Using GPAW, I obtained the electron affinity, ionisation energy and minimum direct gap of 13 films that contain oxygen at the PBEsol level. These calculated values are listed in the table. Before these calculations, I had relaxed all structures with PBE.

```
crystal       crystal structure    film  electron affinity (eV)  ionisation energy (eV)  minimum direct gap (eV)
SiO2(0001)               P3_121  12.9 Å                   4.711                    8.40                      3.7
MgGeO3(0001)                R-3  18.6 Å                   2.245                    5.84                      3.7
WPbO4(001)               I4_1/a   9.2 Å                   4.149                    7.27                      3.2
ZrTiO4(100)               I-4m2   7.8 Å                   4.100                    6.92                      3.1
HfTiO4(100)             P-42_1m   9.5 Å                   4.759                    7.59                      2.8
ZrHfO4(010)                Pmmn   5.4 Å                   2.355                    4.92                      2.6
MgO(110)              rock salt  10.5 Å                   2.745                    4.74                      2.0
TiO2(001)              I4_1/amd  12.1 Å                   4.869                    6.26                      1.8
Bi2SeO2(101)             I4/mmm   3.7 Å                   3.388                    4.94                      1.7
GeSnO4(010)            P2_12_12  10.2 Å                   6.178                    7.48                      1.4
BaO(110)              rock salt   6.0 Å                   1.652                    2.55                      0.9
ZnO(10-10)             wurtzite  11.4 Å                   5.052                    5.90                      0.9
Cu2O(111)                 Pn-3m  12.4 Å                   4.031                    4.46                      0.4
```

At 6.178 eV, the electron affinity of GeSnO4(010) is the largest in the table. The smallest electron affinity, 1.652 eV, belongs to BaO(110). On the whole, the ionisation energy rises with the electron affinity: where the electron affinity is larger, the ionisation energy is mostly higher too. An exception is Cu2O(111): its electron affinity of 4.031 eV is larger than that of MgGeO3(0001) (2.245 eV), but its ionisation energy is lower, 4.46 eV compared with 5.84 eV. With electron affinities of 4.100 eV and 4.031 eV, ZrTiO4(100) and Cu2O(111) are almost alike in this respect. Their ionisation energies, however, are distinctly different: 6.92 eV and 4.46 eV.